# Formation energy, bulk modulus and Young's modulus of crystals of three elements

The table lists the formation energy, bulk modulus and Young's modulus of 8 crystals of three elements, calculated with PBEsol in the unnamed plane-wave code.

| crystal | structure | formation energy (eV/atom) | bulk modulus (GPa) | Young's modulus (GPa) |
|---|---|---|---|---|
| Hf4TiN5 | I4/mmm | -1.8705 | 282 | 438.6 |
| W3P2C | R32 | -0.2234 | 293 | 389.6 |
| Mo3As2P | P-62c | -0.4305 | 213 | 306.1 |
| TiMoGe2 | P4mm | -0.3627 | 166 | 231.8 |
| Ti3VO8 | Cm | -2.9325 | 195 | 172.9 |
| SiGe4Sn3 | P-43m | 0.0534 | 58 | 87.7 |
| Cd2TeSe | R-3m | -0.3539 | 63 | 66.7 |
| CsSrI3 | cubic perovskite | -1.8094 | 15 | 17.2 |

The formation energy ranges from -2.9325 eV/atom for Ti3VO8 up to 0.0534 eV/atom for SiGe4Sn3. Across the table, the formation energy and the bulk modulus vary without a clear connection. Crystals that contain titanium, 3 in all, average -1.7219 eV/atom in formation energy, against -0.5528 eV/atom for the remainder.